For 14 crystals of space group P3m1, the elastic constant C13 and maximum zone-centre phonon frequency without LO shift listed here come from calculations with PBEsol, carried out in VASP.

| crystal | C13 (GPa) | max. phonon at Γ, no LO shift (cm⁻¹) |
|---|---|---|
| Zn3CdTe3Se | 30.38 | 199.50 |
| CoNiPd | 126.99 | 279.64 |
| In4Sb2AsP | 28.03 | 298.16 |
| Mg2AsI | 8.94 | 342.57 |
| YScN2 | 96.91 | 546.77 |
| TaVN | 178.76 | 589.73 |
| Ga2InAsN2 | 68.60 | 596.98 |
| ZrNb3Al2C2 | 108.98 | 642.90 |
| HfTi2CN2 | 168.68 | 650.11 |
| TaNbC | 138.31 | 651.41 |
| Hf2TiC2N | 136.92 | 672.95 |
| TaMo2CN2 | 217.32 | 703.82 |
| AlWN2 | 163.37 | 770.64 |
| B3PN2 | 146.60 | 1051.11 |

There is a general trend linking the two properties. Crystals whose elastic constant C13 is higher mostly have a maximum zone-centre phonon frequency without LO shift that is higher too. Not every crystal follows suit. Although TaVN exceeds Hf2TiC2N in elastic constant C13, with 178.76 GPa against 136.92 GPa, its maximum zone-centre phonon frequency without LO shift of 589.73 cm⁻¹ is lower than that of Hf2TiC2N, which is 672.95 cm⁻¹. The maximum zone-centre phonon frequency without LO shift spans a range from 199.50 cm⁻¹ for Zn3CdTe3Se up to 1051.11 cm⁻¹ for B3PN2.